### Table of band gaps for crystals of space group Imma

7 crystals of space group Imma were calculated with BLYP in VASP. The table gives their band gaps. The calculations used structures previously relaxed with r2SCAN. The mean atomic mass is not a calculated result. It follows from the formula.

| crystal | band gap (eV) | mean atomic mass (u) |
|---|---|---|
| KHg2 | 0.00 | 147 |
| Hf2GeN4 | 1.02 | 69 |
| Cu4SiGe | 0.00 | 59 |
| Cd2SnO4 | 0.44 | 58 |
| Zn2SnO4 | 1.15 | 45 |
| Ca2SnO4 | 2.27 | 38 |
| Mg2SnO4 | 2.94 | 33 |

Averaged over the 4 crystals that contain oxygen, the band gap is 1.70 eV. The remaining entries average 0.34 eV. As a rule, the entries with higher mean atomic masses show smaller band gaps. Hf2GeN4 and Cu4SiGe go against this: Hf2GeN4 has the higher mean atomic mass (69 u against 59 u), yet its band gap is larger, 1.02 eV against 0.00 eV.